The table below lists the elastic constant C13, Young's modulus and mean nearest-neighbour distance of 10 crystals that contain gallium, all calculated with SevenNet-0+D3(BJ) in SevenNet.

| crystal | C13 (GPa) | Young's modulus (GPa) | mean nearest-neighbour distance (Å) |
|---|---|---|---|
| Ga2In2TeSe3 (P3m1) | 13.4 | 29 | 2.6010 |
| Ga2In2Se3S (P3m1) | 13.2 | 35 | 2.5362 |
| AlGa2InSbAs3 (R3m) | 38.7 | 50 | 2.5125 |
| Ga6In2Se5S3 (P3m1) | 10.7 | 38 | 2.4691 |
| LaGa2BiO6 (R3) | 77.6 | 169 | 2.0565 |
| ZnGaTlO4 (R3m) | 124.4 | 111 | 2.0220 |
| ScGa2BiO6 (R3) | 84.1 | 163 | 2.0076 |
| LuGa2InO6 (P-3m1) | 131.4 | 181 | 2.0005 |
| YAl2GaN4 (P-42m) | 140.3 | 155 | 1.9782 |
| ScAlGa2O6 (R3) | 124.2 | 225 | 1.9269 |

There is a general tendency for the Young's modulus to be lower where the mean nearest-neighbour distance is larger. One exception is LaGa2BiO6: its mean nearest-neighbour distance of 2.0565 Å is larger than that of YAl2GaN4 (1.9782 Å), but its Young's modulus, 169 GPa, is higher than the 155 GPa of YAl2GaN4. The 3 crystals that contain selenium have a mean Young's modulus of 34 GPa, the others one of 151 GPa.